Let us work through a set of 14 crystals of three elements. Their density, maximum zone-centre phonon frequency without LO shift and formation energy were calculated with MACE at the MACE-MPA-0 level and are listed below.

```
crystal      structure  density (g/cm³)  max. phonon at Γ, no LO shift (cm⁻¹)  formation energy (eV/atom)
NbSiO4              P2            2.805                                  1013                      -2.601
TiNbO4            Pmma            3.061                                   643                      -2.857
Zn2GeO3           P3m1            4.991                                   534                      -1.305
Ni6Sn2B          P-62m            8.806                                   494                      -0.172
TaNb4N5           R-3m            9.364                                   462                      -0.931
Al8Cu3Ir            C2            5.464                                   331                      -0.314
ReSnS4            Imma            5.494                                   314                      -0.310
LiInS           P4/mmm            3.765                                   299                      -0.543
HfVMn             Imma           10.351                                   272                      -0.273
HfWSi     half-Heusler           11.104                                   238                       0.522
Pb5Se3S2        I4/mmm            7.633                                   221                      -0.559
LaMg2Mn         P4/mmm            4.287                                   206                       0.143
NiAuSn          I4/mmm           11.641                                   162                      -0.115
Ga2AuPd        Heusler           11.176                                   133                      -0.293
```

Comparing the columns, crystals with a higher maximum zone-centre phonon frequency without LO shift mostly have a lower formation energy. An exception appears with Ni6Sn2B and Pb5Se3S2. Although Ni6Sn2B has the higher maximum zone-centre phonon frequency without LO shift (494 cm⁻¹ against 221 cm⁻¹), its formation energy of -0.172 eV/atom is higher than the -0.559 eV/atom of Pb5Se3S2.

HfWSi and Ga2AuPd also go against the tendency. The maximum zone-centre phonon frequency without LO shift of HfWSi is higher (238 cm⁻¹ versus 133 cm⁻¹), and still the formation energy of HfWSi, at 0.522 eV/atom, is higher than that of Ga2AuPd, at -0.293 eV/atom. If we sort by maximum zone-centre phonon frequency without LO shift, NbSiO4 comes out on top with 1013 cm⁻¹ and Ga2AuPd ends up last with 133 cm⁻¹.